## Minimum direct gaps in a set of crystals of three elements

The minimum direct gaps shown for the following 11 crystals of three elements were obtained by calculation, with vdW-DF as the method and SIESTA as the code. These calculations start from structures that had already been relaxed with PBE+D3(BJ). The column for mean atomic mass needs no calculation, since the formula determines it.

```
crystal         minimum direct gap (eV)  mean atomic mass (u)
AlB7N8 (Imm2)                       3.1                 13.42
AlB6N7 (Fmm2)                       3.8                 13.56
ScAlO3 (P3m1)                       3.8                 23.99
CdSiO3 (C2/m)                       2.3                 37.70
LaAlO3 (R3m)                        1.7                 42.78
Ga4PN3 (P-6m2)                      0.4                 43.99
GaInS2 (R3m)                        1.1                 62.17
Mo2TeS3 (Cm)                        1.3                 69.28
Ga8Se7S (Cm)                        1.0                 71.42
NbBiC2 (R3m)                        1.0                 81.48
BiSbTe3 (R3m)                       0.2                142.71
```

Crystals with a higher mean atomic mass tend to have a smaller minimum direct gap. Compare Mo2TeS3 with Ga4PN3: the mean atomic mass is 69.28 u for Mo2TeS3 and 43.99 u for Ga4PN3, so Mo2TeS3 has the higher mean atomic mass. Its minimum direct gap, however, is larger, 1.3 eV against 0.4 eV. Taking only the 4 crystals that contain aluminium, the minimum direct gap averages 3.1 eV. The remaining crystals average 1.0 eV.